## Crystals of space group Pm-3m compared by mean nearest-neighbour distance, formation energy and density

For 9 crystals of space group Pm-3m, the mean nearest-neighbour distance, formation energy and density were calculated with PBEsol, using VASP. The results are collected in the table that follows. The mean atomic mass in the table is not a result of the calculations. It follows directly from the chemical formula.

| crystal | mean nearest-neighbour distance (Å) | formation energy (eV/atom) | density (g/cm³) | mean atomic mass (u) |
|---|---|---|---|---|
| CdPb3S4 | 2.90 | -0.50 | 7.4 | 107.8 |
| Y4BiAs3 | 2.94 | -1.36 | 6.4 | 98.7 |
| TiV3N4 | 2.05 | -1.38 | 6.1 | 32.1 |
| Ba4SeO3 | 2.93 | -2.20 | 5.6 | 84.5 |
| Sr4SO3 | 2.71 | -2.46 | 4.5 | 53.8 |
| Ca3MnO4 | 2.34 | -2.59 | 3.9 | 29.9 |
| Mg8Ge3Pb | 2.79 | -0.22 | 3.8 | 51.6 |
| Cs3LiBr4 | 3.49 | -1.69 | 3.5 | 90.7 |
| Na4Br3F | 2.87 | -1.81 | 3.1 | 43.8 |

The mean nearest-neighbour distance ranges from 2.05 Å for TiV3N4 to 3.49 Å for Cs3LiBr4. As a rule, though not without exceptions, the mean atomic mass rises with the mean nearest-neighbour distance. The trend fails for Cs3LiBr4 against CdPb3S4: Cs3LiBr4 leads in mean nearest-neighbour distance (3.49 Å against 2.90 Å), but its mean atomic mass is lower (90.7 u against 107.8 u). CdPb3S4 and Na4Br3F have nearly the same mean nearest-neighbour distance, 2.90 Å and 2.87 Å, but clearly different mean atomic masses: 107.8 u and 43.8 u.